Here are density of states near the Fermi level and work function of 12 films with (010) faces. Every number comes from an LDA calculation in VASP 6.6.1. The structures had been relaxed with PBE beforehand.

```
crystal        crystal structure                     film  DOS within 0.2 eV of the Fermi level (states/eV per atom)  work function (eV)
Fe3Co(010)                  Cmmm                    4.0 Å                                                      1.140               5.069
Zr2CoP(010)               P2_1/m                    5.5 Å                                                      1.038               3.716
TaMo4(010)                  Fmmm                    9.1 Å                                                      0.876               4.851
WP2(010)                  Cmc2_1                    5.6 Å                                                      0.825               5.234
TiSiGe(010)                 Imm2                    5.2 Å                                                      0.788               4.466
NiPdSi2(010)              Pmc2_1                    5.9 Å                                                      0.572               4.587
Ca2ZnPt(010)                Amm2                    8.5 Å                                                      0.540               3.213
TiAl2(010)                     –  12 Å, Al at the surface                                                      0.495               4.455
Ni2SiGe(010)              Pmn2_1                   10.8 Å                                                      0.459               4.920
NiPtGe2(010)              Pmc2_1                   18.2 Å                                                      0.448               5.037
PdSe2(010)                  Pa-3                    9.4 Å                                                      0.419               5.125
PdPtSiGe(010)             Pmc2_1                   18.5 Å                                                      0.403               5.011
```

Of all entries, Fe3Co(010) has the highest density of states near the Fermi level, at 1.140 states/eV per atom. PdPtSiGe(010) has the lowest, at 0.403 states/eV per atom. In this set, density of states near the Fermi level does not follow work function in any clear way.